# Table of band gaps for crystals of 5 elements

We calculated the band gaps of 9 crystals of 5 elements with LDA in CP2K. The results are collected in the table below. Before these calculations, the structures had been relaxed with HSE06, which is a different method. The mean atomic mass in the table is not a result of the calculations. It follows directly from the chemical formula.

```
crystal        structure  mean atomic mass (u)  band gap (eV)
Na2InH4O4F        P4/nmm                    21           3.05
Na2InH4BrO4       P4/nmm                    26           3.22
Na2InH4IO4        P4/nmm                    30           3.01
Cu4SeC4S3N4          R3m                    33           1.91
Cu2SeC2SN2            Pm                    36           1.80
Cu4Se3C4SN4          R3m                    39           1.72
Al2B4Sb2As3P          Cm                    50           0.53
Al6Ag2AsP3Te4       Fmm2                    66           0.57
MgAg2GeSe2S2        Fmm2                    67           0.16
```

As a rule of thumb for this table, the larger the band gap, the lower the mean atomic mass. Not every pair of crystals follows it. Na2InH4BrO4 and Na2InH4O4F do not follow this tendency. Na2InH4BrO4 has the larger band gap (3.22 eV against 3.05 eV), but its mean atomic mass is higher (26 u against 21 u). If we take the 3 crystals that contain indium, their average band gap is 3.09 eV. The remaining crystals average 1.11 eV.

Calculations of this kind do not show whether all of these crystals can be made. Some of them exist only on paper.